## A table of crystals of space group P3m1: effective electron mass, minimum direct gap and effective hole mass

Using optB88-vdW in VASP, we calculated the effective electron mass, minimum direct gap and effective hole mass of 6 crystals of space group P3m1, and the results are collected in the table below. Before any of these values were calculated, the structures were relaxed using PBE. The figure for mean atomic mass is no product of the calculations: the formula fixes it.

| crystal | electron mass (mₑ) | minimum direct gap (eV) | hole mass (mₑ) | mean atomic mass (u) |
|---|---|---|---|---|
| Sc2Al3BN6 | 0.7 | 2.267 | 1.4 | 22.14 |
| Al3Ga2BN6 | 0.3 | 2.886 | 0.7 | 26.27 |
| Si4SnC5 | 0.4 | 2.416 | 0.6 | 29.11 |
| Zn5CdSe3S3 | 0.1 | 1.029 | 0.3 | 64.37 |
| Be2CdHgSe4 | 0.1 | 0.534 | 0.2 | 80.86 |
| Be2CdHgTe4 | 0.1 | 0.681 | 0.2 | 105.18 |

Al3Ga2BN6 has the largest minimum direct gap in the table, 2.886 eV, and Be2CdHgSe4 the smallest minimum direct gap, 0.534 eV. As a loose trend, the effective hole mass is larger in those crystals whose minimum direct gap is larger. The comparison of Al3Ga2BN6 with Sc2Al3BN6 goes against the trend. With 2.886 eV to 2.267 eV, Al3Ga2BN6 has the larger minimum direct gap, but with 0.7 mₑ to 1.4 mₑ, its effective hole mass is the smaller of the two. If the table is split in two, the 3 crystals that contain cadmium average 0.748 eV in minimum direct gap, while the remaining ones average 2.523 eV.

It is worth remembering that such calculations say nothing about whether every one of these crystals can be synthesised. Some are known only as predictions.